**Calculated effective electron mass, effective hole mass and band gap for crystals that contain zinc**

Below you find the effective electron mass, effective hole mass and band gap for 7 crystals that contain zinc. The numbers are calculated values. We used PBE+D3 in VASP 6.6.1. The structures used here come from an earlier relaxation with PBEsol. The mean atomic mass is not a calculated result. It follows from the formula.

| crystal | structure | electron mass (mₑ) | hole mass (mₑ) | mean atomic mass (u) | band gap (eV) |
|---|---|---|---|---|---|
| Zn3CdSe4O12 | P-1 | 0.659 | 2.622 | 41 | 3.48 |
| ZnCdSe2O6 | P2_1/c | 0.662 | 2.401 | 43 | 3.40 |
| ZnBe6CdO8 | Imm2 | 0.454 | 1.354 | 22 | 2.90 |
| ZnSiN2 | R-3m | 0.429 | 0.675 | 30 | 2.31 |
| Zn2CdHgS4 | Cm | 0.122 | 0.337 | 72 | 0.94 |
| Zn2SeS | R3m | 0.142 | 0.294 | 60 | 1.55 |
| MgZnHgTe3 | P3m1 | 0.049 | 0.128 | 112 | 0.42 |

Compare the band gap with the effective electron mass. On the whole, a larger band gap comes with a larger effective electron mass. Take Zn3CdSe4O12 and ZnCdSe2O6. The band gap of Zn3CdSe4O12 is larger, 3.48 eV against 3.40 eV. But its effective electron mass is smaller, 0.659 mₑ against 0.662 mₑ.

Zn3CdSe4O12 has the largest band gap in the table, at 3.48 eV. MgZnHgTe3 has the smallest band gap, at 0.42 eV. Among the crystals that contain oxygen, 3 in all, the mean band gap is 3.26 eV. Among the others it is 1.30 eV.

With PBE+D3, calculated band gaps tend to come out smaller than measured values. Some of these crystals exist only on paper. Calculations of this kind cannot show which of them can be made.